# Current results on mean nearest-neighbour distance, elastic constant C44 and elastic constant C12 for crystals of space group Fm-3m

The table below lists the mean nearest-neighbour distance, elastic constant C44 and elastic constant C12 I have calculated so far for 9 crystals of space group Fm-3m, using HSE06 in the unnamed code.

```
crystal    mean nearest-neighbour distance (Å)  C44 (GPa)  C12 (GPa)
CaMnF6                                   1.855         11         14
CaSiF6                                   1.760         13         15
MgMnF6                                   1.819         26         28
Mg2Sc6O                                  2.443         64         46
Mg2Sc6N                                  2.433         67         44
Cu7Ge                                    2.592         84        109
Ba2ZrPdO6                                2.183         93         90
TiPd7                                    2.759        103        162
TiRh7                                    2.679        213        197
```

On the whole, a larger mean nearest-neighbour distance is mostly found in the crystals whose elastic constant C12 is higher. The trend does not hold for CaSiF6 and CaMnF6. Although the elastic constant C12 of CaSiF6 is higher (15 GPa compared with 14 GPa), its mean nearest-neighbour distance of 1.760 Å is smaller than the 1.855 Å of CaMnF6. Among these results, CaSiF6 has the smallest mean nearest-neighbour distance (1.760 Å) and TiPd7 the largest mean nearest-neighbour distance (2.759 Å).